**Results for crystals that contain niobium: density and mean nearest-neighbour distance**

In this table you will find 15 crystals that contain niobium. I computed their density and mean nearest-neighbour distance with CHGNet 0.3.0, running the chgnet package. The column with the mean atomic mass needs no calculation, since the formula already fixes it. Calculations of this kind leave open whether each of these crystals can be made. A few exist only on paper.

```json
[
  {"crystal": "ZrTiNbN3 (Imm2)", "density (g/cm³)": 6.9, "mean nearest-neighbour distance (Å)": 2.1845, "mean atomic mass (u)": 46},
  {"crystal": "Sr2TiNbO6 (P4/mmm)", "density (g/cm³)": 5.3, "mean nearest-neighbour distance (Å)": 2.1511, "mean atomic mass (u)": 41},
  {"crystal": "TiNbO4 (I-4m2)", "density (g/cm³)": 4.5, "mean nearest-neighbour distance (Å)": 2.0000, "mean atomic mass (u)": 34},
  {"crystal": "Nb2Se5 (I4/mmm)", "density (g/cm³)": 3.3, "mean nearest-neighbour distance (Å)": 2.4625, "mean atomic mass (u)": 83},
  {"crystal": "BaNbAl2O6 (I-42m)", "density (g/cm³)": 5.7, "mean nearest-neighbour distance (Å)": 2.0378, "mean atomic mass (u)": 38},
  {"crystal": "TaNb7N8 (Pmm2)", "density (g/cm³)": 9.0, "mean nearest-neighbour distance (Å)": 2.2100, "mean atomic mass (u)": 59},
  {"crystal": "TaNb3Co8 (R3m)", "density (g/cm³)": 10.1, "mean nearest-neighbour distance (Å)": 2.5103, "mean atomic mass (u)": 78},
  {"crystal": "NbSO (Cmmm)", "density (g/cm³)": 5.0, "mean nearest-neighbour distance (Å)": 2.1969, "mean atomic mass (u)": 47},
  {"crystal": "LiScNbBiO6 (Pm)", "density (g/cm³)": 5.3, "mean nearest-neighbour distance (Å)": 1.9956, "mean atomic mass (u)": 45},
  {"crystal": "Ti5Nb5Ge6 (Amm2)", "density (g/cm³)": 7.0, "mean nearest-neighbour distance (Å)": 2.6161, "mean atomic mass (u)": 71},
  {"crystal": "NbAs (WC type)", "density (g/cm³)": 7.8, "mean nearest-neighbour distance (Å)": 2.6392, "mean atomic mass (u)": 84},
  {"crystal": "TiTaNbC3 (I4mm)", "density (g/cm³)": 9.0, "mean nearest-neighbour distance (Å)": 2.1870, "mean atomic mass (u)": 60},
  {"crystal": "HfTiNb2C2N2 (P3m1)", "density (g/cm³)": 8.7, "mean nearest-neighbour distance (Å)": 2.2128, "mean atomic mass (u)": 58},
  {"crystal": "NbVSe4 (Cmmm)", "density (g/cm³)": 5.7, "mean nearest-neighbour distance (Å)": 2.5163, "mean atomic mass (u)": 77},
  {"crystal": "NbO (Pm-3m)", "density (g/cm³)": 7.0, "mean nearest-neighbour distance (Å)": 2.1329, "mean atomic mass (u)": 54}
]
```

If I compare two crystals from the table, the one with the larger mean nearest-neighbour distance more often than not has the higher mean atomic mass. I would point to Ti5Nb5Ge6 and Nb2Se5 as a case that goes against this. Although Ti5Nb5Ge6 has the larger mean nearest-neighbour distance (2.6161 Å, compared with 2.4625 Å), its mean atomic mass (71 u) is lower than that of Nb2Se5 (83 u). If we sort the table by mean nearest-neighbour distance, LiScNbBiO6 comes at one end with 1.9956 Å and NbAs at the other with 2.6392 Å.